The table lists the band gap and electron affinity of 7 sheets that contain selenium, calculated with PBEsol+D3 in GPAW. All calculations used structures previously relaxed with PBE+D3(BJ).

| crystal | form | band gap (eV) | electron affinity (eV) |
|---|---|---|---|
| Ga3SeS2 | 2 layers | 1.71 | 4.0 |
| InSe | 2 layers | 1.41 | 4.1 |
| Sb2Se3 | 4 layers | 0.73 | 4.1 |
| BiSbTeSe2 | turned 180°, Se over Se | 0.67 | 4.8 |
| Bi2TeSe2 | 3 layers | 0.56 | 4.9 |
| Bi2Se3 | 3 layers | 0.38 | 5.0 |
| SnSeS | 5 layers | 0.71 | 5.3 |

Crystals with a larger electron affinity tend to have a smaller band gap. SnSeS and Bi2TeSe2 run against this tendency. Although the electron affinity of SnSeS is larger, 5.3 eV as against 4.9 eV, its band gap (0.71 eV) is larger than that of Bi2TeSe2 (0.56 eV).

The band gap is largest for Ga3SeS2 (1.71 eV) and smallest for Bi2Se3 (0.38 eV). The mean band gap is 0.54 eV for the 3 crystals that contain bismuth and 1.14 eV for all others.